The table lists minimum direct gaps for 7 crystals that contain carbon, calculated with B3PW91 in PySCF. Before these calculations, each structure was relaxed with PBE. The formula alone gives the mean atomic mass. It is not a calculated result.

| crystal | minimum direct gap (eV) | mean atomic mass (u) |
|---|---|---|
| SiC (zinc blende) | 6.2 | 20.05 |
| CaC2 (I4/mmm) | 4.2 | 21.37 |
| GeSiC2 (P3m1) | 4.6 | 31.18 |
| SrC2 (I4/mmm) | 4.2 | 37.21 |
| Si6SnC (P-42m) | 1.0 | 37.40 |
| SiSnC2 (P3m1) | 3.8 | 42.70 |
| BaC2 (I4/mmm) | 3.7 | 53.78 |

As the mean atomic mass rises, the minimum direct gap mostly falls. GeSiC2 is an exception: its mean atomic mass is higher than that of CaC2 (31.18 u against 21.37 u), yet its minimum direct gap is larger (4.6 eV against 4.2 eV). SrC2 and Si6SnC have nearly the same mean atomic mass (37.21 u and 37.40 u) but a clearly different minimum direct gap (4.2 eV and 1.0 eV).